## How cerium-doped crystals compare in change in volume per atom, gap between filled and empty levels and substitution energy

Each of the 7 cerium-doped crystals in this table comes with its change in volume per atom, gap between filled and empty levels and substitution energy, as calculated with PBEsol in the unnamed plane-wave code.

```
crystal   crystal structure                      defect  change in volume (%)  gap between filled and empty levels (eV)  substitution energy (eV)
In2O3                  Ia-3  Ce-doped, cell of 40 atoms                 2.156                                       0.0                    −3.943
Sn3N4                  P31c  Ce-doped, cell of 28 atoms                 1.871                                       0.4                    −2.754
LaAuPb               P6_3mc  Ce-doped, cell of 24 atoms                −0.510                                       0.0                     0.636
Si3N4                 I-43d  Ce-doped, cell of 56 atoms                 3.047                                       1.5                     1.898
AlGaO3                  R32  Ce-doped, cell of 40 atoms                 4.512                                       0.0                     1.915
Si2GeN4                  Pm  Ce-doped, cell of 42 atoms                 3.949                                       1.5                     1.939
Si3Ge3N8                 Pm  Ce-doped, cell of 28 atoms                 6.880                                       1.5                     2.534
```

Ce-doped Si3Ge3N8 has the largest change in volume per atom in the table, at 6.880 %, and Ce-doped LaAuPb the smallest, at −0.510 %. The change in volume per atom generally follows the substitution energy. Crystals with a higher substitution energy mostly show a larger change in volume per atom, even if not all of them do.

Compare Ce-doped LaAuPb with Ce-doped In2O3. Ce-doped LaAuPb has a higher substitution energy, 0.636 eV against −3.943 eV, and still its change in volume per atom, at −0.510 %, is smaller than that of Ce-doped In2O3, at 2.156 %. The 3 crystals that contain silicon have a mean change in volume per atom of 4.625 %, compared with 2.007 % for the rest.

For these defects, which are neutral, the energies are given for atoms exchanged with the pure elements.